We calculated the ionisation energy, surface energy, band gap and electron affinity of 18 films that contain phosphorus. The method was PBEsol. The calculations ran in the unnamed code.

```
crystal           crystal structure    film  ionisation energy (eV)  surface energy (J/m²)  band gap (eV)  electron affinity (eV)
Ga5AsP4(11-20)                  R3m   5.8 Å                   5.316                  0.880           0.27                    5.04
Ga3As2P(11-20)                 P3m1   5.9 Å                   5.136                  0.779           0.20                    4.94
GaIn3P4(010)                     Cm   6.1 Å                   5.255                  0.752           0.50                    4.76
Al2InAs2P(100)                I-4m2  10.1 Å                   5.151                  0.755           0.60                    4.55
CdSiP2(110)                   I-42d  10.0 Å                   5.484                  0.810           1.03                    4.45
AlInSbP(11-20)                  R3m  10.5 Å                   4.740                  0.382           0.30                    4.44
In3AsP2(010)                   Imm2  12.6 Å                   5.051                  0.685           0.80                    4.25
AlInAsP(11-20)                  R3m   8.1 Å                   5.346                  0.638           1.26                    4.09
AlInP2(11-20)                  P3m1  18.0 Å                   5.263                  0.697           1.24                    4.02
AlP(10-10)                 wurtzite  16.7 Å                   5.696                  0.878           1.72                    3.97
In4AsP3(11-20)                 P3m1   8.4 Å                   5.322                  0.562           1.39                    3.93
GaPO4(110)                   C222_1   5.0 Å                   8.361                  0.497           4.46                    3.91
GaAlP2(010)                  Pmc2_1   6.7 Å                   5.530                  0.878           1.68                    3.85
Ga5SbAs2P2(100)                Imm2   4.0 Å                   4.660                  0.566           0.82                    3.84
In5Sb2P3(100)                 I-4m2   4.3 Å                   4.785                  0.455           0.99                    3.80
Al2InAsP2(11-20)               P3m1   4.0 Å                   5.726                  0.656           1.96                    3.77
Sr2ZnAsP(100)                Cmc2_1   4.2 Å                   2.872                  0.850           0.38                    2.50
NaPN2(110)                    I-42d   7.0 Å                   5.218                  1.518           2.90                    2.31
```

No crystal in the table has an ionisation energy above that of GaPO4(110), which is 8.361 eV. No crystal has one below that of Sr2ZnAsP(100), which is 2.872 eV. As a rule, a higher ionisation energy goes with a larger band gap in this table. Compare Ga5AsP4(11-20) with In5Sb2P3(100). Ga5AsP4(11-20) has an ionisation energy of 5.316 eV, In5Sb2P3(100) one of 4.785 eV. Still, Ga5AsP4(11-20) has a smaller band gap, with 0.27 eV against 0.99 eV. CdSiP2(110) and NaPN2(110) also depart from the tendency: CdSiP2(110) has the higher ionisation energy (5.484 eV against 5.218 eV), yet its band gap is smaller (1.03 eV against 2.90 eV). The ionisation energy of GaIn3P4(010) is 5.255 eV, close to the 5.218 eV of NaPN2(110). Yet the band gap of GaIn3P4(010) is 0.50 eV, while that of NaPN2(110) is 2.90 eV.